**The minimum direct gap, density and mean nearest-neighbour distance of crystals that contain germanium**

The table below gives the minimum direct gap, density and mean nearest-neighbour distance of 15 crystals that contain germanium, calculated with r2SCAN in VASP.

| crystal | structure | minimum direct gap (eV) | density (g/cm³) | mean nearest-neighbour distance (Å) |
|---|---|---|---|---|
| SiGe | C2/c | 0.9 | 3.92 | 2.3781 |
| ZnGeAs2 | I-42d | 0.6 | 5.30 | 2.4453 |
| Li2CdGeS4 | Pmn2_1 | 2.8 | 3.19 | 2.3025 |
| HfGe2N4 | Pm | 2.1 | 6.55 | 1.8668 |
| ZrGe3Sn2O9 | Cmmm | 2.0 | 5.61 | 2.0281 |
| SiGe11 | Cm | 0.5 | 5.07 | 2.4377 |
| In4GeO8 | C2/m | 1.9 | 6.33 | 2.0060 |
| Zr3GeO8 | Amm2 | 3.4 | 5.92 | 1.9633 |
| Cs2GeH6 | Fm-3m | 2.4 | 3.59 | 1.9954 |
| K2GeBr6 | P4/mnc | 1.3 | 3.73 | 2.7057 |
| HfSiGe2O8 | Pmmm | 2.2 | 6.75 | 1.8700 |
| GeS | wurtzite | 1.7 | 3.44 | 2.4185 |
| Ti3NiPt2Ge3 | I-4m2 | 0.9 | 8.97 | 2.5114 |
| TiGeO4 | I-4 | 5.0 | 2.49 | 1.7520 |
| CsGeIBr2 | Amm2 | 1.0 | 4.19 | 2.9071 |

In most cases, going to a crystal with a larger minimum direct gap brings a smaller mean nearest-neighbour distance. A counterexample is CsGeIBr2, which has a larger minimum direct gap than SiGe11 (1.0 eV against 0.5 eV) and still a mean nearest-neighbour distance that is larger (2.9071 Å against 2.4377 Å). The largest mean nearest-neighbour distance in the table belongs to CsGeIBr2, at 2.9071 Å, and the smallest to TiGeO4, at 1.7520 Å.

It is worth remembering that these calculations do not settle whether the crystals can be made. Several of them may exist only on paper.